Calculated elastic constant C11, elastic constant C33 and minimum optical phonon frequency of crystals of space group R3m

The following table gives calculated values for the elastic constant C11, elastic constant C33 and minimum optical phonon frequency of 7 crystals of space group R3m. The calculations were carried out in MACE with MACE-MPA-0.

```
crystal      C11 (GPa)  C33 (GPa)  min. optical phonon at Γ (cm⁻¹)
Ge4SeS7            104      120.4                            82.32
AgSbS2              56       29.6                            36.99
SrCu3AuSb2         109       82.5                            31.09
WGeC2              284      309.7                           110.22
Ti3Co7Mo3          300      264.1                            71.50
Al3Ga2As3P2        142      151.0                            50.01
ZrCoSi2Ge2         159      245.3                           109.72
```

Of the crystals in the table, Ti3Co7Mo3 has the highest elastic constant C11, 300 GPa, and AgSbS2 has the lowest, 56 GPa. The table suggests a connection between elastic constant C11 and elastic constant C33. Crystals with a higher elastic constant C11 usually show a higher elastic constant C33 as well. The tendency does not hold for every pair. Compare SrCu3AuSb2 and Ge4SeS7: SrCu3AuSb2 has the higher elastic constant C11 (109 GPa against 104 GPa), while its elastic constant C33 is lower (82.5 GPa against 120.4 GPa).